### Elemental crystals with their computed volume per atom, Drude plasma energy, Fermi velocity and product of resistivity and mean free path

For 8 elemental crystals, the table gives the volume per atom, Drude plasma energy, Fermi velocity and product of resistivity and mean free path. These are calculated values, obtained with LAK in VASP.

| crystal | structure | volume per atom (Å³) | Drude plasma energy (eV) | mean Fermi velocity (×10⁵ m/s) | resistivity × mean free path (×10⁻¹⁶ Ω m²) |
|---|---|---|---|---|---|
| Cr | bcc | 11.7 | 6.559 | 5.500 | 6.9 |
| Ru | fcc | 14.1 | 10.366 | 6.712 | 3.6 |
| Ir | hcp | 14.7 | 9.209 | 5.317 | 3.9 |
| Re | fcc | 15.0 | 9.284 | 7.782 | 4.9 |
| Al | fcc | 15.8 | 12.329 | 15.636 | 5.5 |
| Mo | bcc | 16.3 | 8.106 | 8.227 | 6.9 |
| Sn | I4_1/amd | 30.0 | 8.623 | 12.759 | 9.1 |
| K | bcc | 73.4 | 4.375 | 9.145 | 22.2 |

Of all entries, Al has the highest Fermi velocity (15.636 ×10⁵ m/s) and Ir has the lowest Fermi velocity (5.317 ×10⁵ m/s). The Fermi velocity mostly follows the volume per atom. Crystals whose volume per atom is larger generally show a higher Fermi velocity. There are exceptions, K among them. Its volume per atom (73.4 Å³) is larger than that of Al (15.8 Å³), while its Fermi velocity (9.145 ×10⁵ m/s) is lower than that of Al (15.636 ×10⁵ m/s).